## Crystals of space group P3m1 compared by minimum direct gaps

Calculations with HSE06 in the unnamed code supplied the minimum direct gaps for the 11 crystals of space group P3m1 listed here. All structures entered the calculations already relaxed, the relaxation having been done with PBE. Unlike the other columns, the mean atomic mass was not calculated but derived from each formula.

| crystal | minimum direct gap (eV) | mean atomic mass (u) |
|---|---|---|
| SrCeO3 | 3.551 | 55.15 |
| Y2Al3BN6 | 2.928 | 29.47 |
| Mg3CdO4 | 2.594 | 31.17 |
| MgZn3Se2S2 | 2.549 | 55.31 |
| AlGaIn2P4 | 1.474 | 56.28 |
| AlGaIn2N4 | 1.445 | 47.80 |
| Ga3As2P | 1.385 | 65.00 |
| Zn2TeSe | 1.377 | 84.33 |
| AlGaInAs3 | 0.786 | 72.72 |
| AlGaIn2As4 | 0.510 | 78.25 |
| ZnHgTeSe | 0.178 | 118.14 |

The table points to an inverse tendency: the mean atomic mass mostly declines as the minimum direct gap grows. The tendency does not hold everywhere. For SrCeO3, the minimum direct gap is 3.551 eV, above the 2.594 eV of Mg3CdO4, but the mean atomic mass of SrCeO3, 55.15 u, is higher than that of Mg3CdO4, 31.17 u.